**Formation energies in crystals of three elements**

Here we compare formation energies for 6 crystals of three elements. The values come from calculations with r2SCAN+rVV10, run in the unnamed plane-wave code. One column is different. The mean atomic mass comes from the formula, not from the calculations.

\begin{tabular}{lrr}
\hline
crystal & mean atomic mass (u) & formation energy (eV/atom) \\
\hline
PbZrO3 (Amm2) & 69.28 & -2.755 \\
PbZrO3 (Pm-3m) & 69.28 & -2.709 \\
Na2MoO4 (spinel) & 29.42 & -2.261 \\
ZnWO4 (P2/c) & 52.20 & -2.184 \\
Na2CrO4 (Cmcm) & 23.14 & -2.086 \\
LiInTe2 (chalcopyrite) & 94.24 & -0.745 \\
\hline
\end{tabular}

Compare mean atomic mass with formation energy. No clear pattern emerges in this table. At the top of the range is LiInTe2, with the highest formation energy: -0.745 eV/atom. At the bottom is PbZrO3 (Amm2), with -2.755 eV/atom.